Data: bulk modulus, shear modulus and mean nearest-neighbour distance of 13 crystals that contain lead, each value calculated in the unnamed code with PBE+D3(BJ).

| crystal | bulk modulus (GPa) | shear modulus (GPa) | mean nearest-neighbour distance (Å) |
|---|---|---|---|
| CdPbI4 (R-3m) | 15.46 | 7.21 | 3.122 |
| CdPbI4 (P3m1) | 15.47 | 7.34 | 3.121 |
| PbO (P4/nmm) | 29.19 | 11.72 | 2.341 |
| SnPb3O4 (I4mm) | 32.92 | 14.79 | 2.263 |
| GePbF8 (C2/m) | 34.39 | 27.45 | 1.901 |
| SnPbO2 (P4mm) | 38.15 | 20.57 | 2.254 |
| Sn3PbO4 (I4mm) | 39.61 | 21.33 | 2.247 |
| PtPbS4 (P-3m1) | 48.63 | 21.19 | 2.545 |
| PtPb2 (P-3m1) | 50.78 | 13.70 | 2.796 |
| SnPbO3 (Cmcm) | 93.68 | 46.72 | 2.178 |
| Na2SiPbO4 (Pmmm) | 103.17 | 41.39 | 2.070 |
| PbGeO3 (Cmcm) | 109.28 | 64.70 | 2.055 |
| SiPbO3 (Cmcm) | 129.88 | 76.37 | 1.960 |

A larger mean nearest-neighbour distance generally goes with a lower shear modulus. Compare PtPbS4 with SnPb3O4: the mean nearest-neighbour distance is 2.545 Å and 2.263 Å, so PtPbS4 has the larger mean nearest-neighbour distance. The shear modulus of PtPbS4 (21.19 GPa) is nevertheless higher than that of SnPb3O4 (14.79 GPa). SnPbO3 and GePbF8 deviate too: the larger mean nearest-neighbour distance belongs to SnPbO3 (2.178 Å, against 1.901 Å for GePbF8), but so does the higher shear modulus (46.72 GPa, against 27.45 GPa). The largest mean nearest-neighbour distance belongs to CdPbI4 (R-3m) (3.122 Å), the smallest mean nearest-neighbour distance to GePbF8 (1.901 Å).